Electron affinity, minimum direct gap and ionisation energy for a set of films with (110) faces

We report the electron affinity, minimum direct gap and ionisation energy of 6 films with (110) faces, calculated at the PBEsol+D3 level with GPAW. All structures had been relaxed with PBEsol before these calculations.

<table>
<tr><th>crystal</th><th>crystal structure</th><th>film</th><th>electron affinity (eV)</th><th>minimum direct gap (eV)</th><th>ionisation energy (eV)</th></tr>
<tr><td>SiC(110)</td><td>zinc blende</td><td>12.3 Å, H-capped</td><td>3.3</td><td>1.7</td><td>4.989</td></tr>
<tr><td>ZnS(110)</td><td>zinc blende</td><td>3.8 Å</td><td>3.3</td><td>2.8</td><td>6.088</td></tr>
<tr><td>ZnSnP2(110)</td><td>I-42d</td><td>7.9 Å</td><td>4.5</td><td>1.1</td><td>5.174</td></tr>
<tr><td>GaN(110)</td><td>zinc blende</td><td>6.4 Å</td><td>4.2</td><td>1.9</td><td>5.883</td></tr>
<tr><td>BP(110)</td><td>zinc blende</td><td>12.8 Å</td><td>5.2</td><td>1.4</td><td>5.508</td></tr>
<tr><td>MgSe(110)</td><td>zinc blende</td><td>8.4 Å</td><td>3.7</td><td>2.7</td><td>6.385</td></tr>
</table>

The electron affinity and the minimum direct gap broadly move in opposite directions: where the electron affinity is larger, the minimum direct gap is mostly smaller. An exception appears for MgSe(110) and SiC(110), where MgSe(110) has the larger electron affinity (3.7 eV against 3.3 eV) but a larger minimum direct gap (2.7 eV against 1.7 eV).